In this example, 9 crystals of space group Pmn2_1 that contain oxygen are compared. Their density and mean nearest-neighbour distance were calculated with SevenNet-l3i5, using SevenNet. Unlike the other values, the mean atomic mass is not a calculated result. It is taken from the formula.

| crystal | density (g/cm³) | mean nearest-neighbour distance (Å) | mean atomic mass (u) |
|---|---|---|---|
| ZnBeO2 | 4.7 | 1.73 | 26.60 |
| CaSO4 | 2.8 | 1.62 | 22.69 |
| SrIr2PbO6 | 10.0 | 2.13 | 77.53 |
| CuSO4 | 3.5 | 1.57 | 26.60 |
| NbVO5 | 3.8 | 1.79 | 31.98 |
| SrSn2PbO6 | 7.5 | 2.18 | 62.82 |
| TaBiO4 | 8.6 | 2.06 | 75.65 |
| Zr2SO3 | 5.9 | 2.26 | 43.75 |
| SnSiO4 | 5.7 | 1.88 | 35.13 |

The smallest mean nearest-neighbour distance in this set, 1.57 Å, belongs to CuSO4, and the largest mean nearest-neighbour distance, 2.26 Å, belongs to Zr2SO3. A higher mean atomic mass mostly goes with a larger mean nearest-neighbour distance in this table, but not in every case. The trend does not hold everywhere. Compared with Zr2SO3, SrIr2PbO6 has a higher mean atomic mass (77.53 u against 43.75 u), but its mean nearest-neighbour distance is smaller (2.13 Å against 2.26 Å).